The effective hole mass and band gap given here for 7 crystals that contain tellurium are computed values. They come from PBEsol calculations carried out with CP2K. The atomic positions and cell shapes were taken from a prior PBE relaxation. The column for mean atomic mass needs no calculation. The formula of each crystal determines it.

| crystal | hole mass (mₑ) | mean atomic mass (u) | band gap (eV) |
|---|---|---|---|
| Zn8Te3Se3S2 (Pm) | 0.20 | 75.43 | 0.30 |
| ZnCd3Te2Se2 (Cmm2) | 0.10 | 101.97 | 0.33 |
| MgZn2HgTe4 (Cm) | 0.12 | 108.26 | 0.37 |
| Cd6Te5Se (P31m) | 0.12 | 115.95 | 0.38 |
| ZnTeO4 (P2/c) | 1.44 | 42.83 | 0.41 |
| Zn2HgPbTe4 (Cm) | 0.25 | 131.12 | 0.83 |
| InBiTeS2 (Imm2) | 1.33 | 103.10 | 1.13 |

Of all crystals listed, ZnTeO4 has the largest effective hole mass (1.44 mₑ). ZnCd3Te2Se2 has the smallest effective hole mass (0.10 mₑ). In this table, band gap and effective hole mass mostly rise together. A few crystals may depart from this. Compare MgZn2HgTe4 with Zn8Te3Se3S2. The band gap is 0.37 eV for MgZn2HgTe4 and 0.30 eV for Zn8Te3Se3S2. The effective hole mass, however, is 0.12 mₑ for MgZn2HgTe4 and 0.20 mₑ for Zn8Te3Se3S2, so that of MgZn2HgTe4 is smaller. Of the crystals listed, 3 contain selenium. These have a mean effective hole mass of 0.14 mₑ, compared with 0.79 mₑ for the remainder.

With PBEsol, calculated band gaps tend to come out smaller than measured band gaps.